# Computed values of maximum shift of a host atom, maximum gap near the Fermi level and outward shift of the neighbours for phosphorus vacancies

Calculations with PBEsol in the unnamed plane-wave code were carried out for 10 phosphorus vacancies, and the resulting maximum shift of a host atom, maximum gap near the Fermi level and outward shift of the neighbours are tabulated below.

<table>
<tr><th>crystal</th><th>crystal structure</th><th>defect</th><th>max. shift of a host atom (Å)</th><th>max. gap near the Fermi level (eV)</th><th>mean outward shift of neighbours (Å)</th></tr>
<tr><td>Al2InP3</td><td>P3m1</td><td>P vacancy (next to 1 Al and 3 In), −2.4% biaxial strain in the (0001) plane, cell of 23 atoms</td><td>0.4</td><td>0.43</td><td>−0.201</td></tr>
<tr><td>AlGa2In2P5</td><td>Cm</td><td>P vacancy (next to 2 Ga and 2 In), cell of 29 atoms</td><td>0.5</td><td>0.95</td><td>−0.190</td></tr>
<tr><td>Al3GaP4</td><td>P-43m</td><td>P vacancy, cell of 31 atoms</td><td>0.2</td><td>1.01</td><td>−0.208</td></tr>
<tr><td>Al2In2AsP3</td><td>Cm</td><td>P vacancy (next to 1 Al and 3 In), +0.5% biaxial strain in the (001) plane, cell of 47 atoms</td><td>0.6</td><td>0.75</td><td>−0.216</td></tr>
<tr><td>GaIn6P7</td><td>R3m</td><td>P vacancy (site 2 of 7), cell of 41 atoms</td><td>0.4</td><td>0.27</td><td>−0.316</td></tr>
<tr><td>GaP</td><td>C2/m</td><td>P vacancy, −1% biaxial strain in the (11-20) plane, cell of 35 atoms</td><td>0.6</td><td>0.46</td><td>−0.277</td></tr>
<tr><td>Ga2In4As3P3</td><td>Cm</td><td>P vacancy (site 3 of 3), cell of 35 atoms</td><td>0.9</td><td>0.21</td><td>−0.129</td></tr>
<tr><td>AlPO4</td><td>I-4</td><td>P vacancy, −1.5% biaxial strain in the (001) plane, cell of 47 atoms</td><td>0.7</td><td>3.27</td><td>−0.216</td></tr>
<tr><td>GaIn3P4</td><td>Cm</td><td>P vacancy (site 2 of 4), cell of 31 atoms</td><td>0.4</td><td>0.81</td><td>−0.320</td></tr>
<tr><td>Al7AsP6</td><td>Cm</td><td>P vacancy (site 4 of 6), cell of 41 atoms</td><td>0.4</td><td>1.08</td><td>−0.232</td></tr>
</table>

For the crystals listed here, the maximum shift of a host atom cannot be predicted from the maximum gap near the Fermi level in any clear way. Averaged over the 6 crystals that contain indium, the maximum gap near the Fermi level comes to 0.57 eV, against 1.46 eV for the crystals that do not.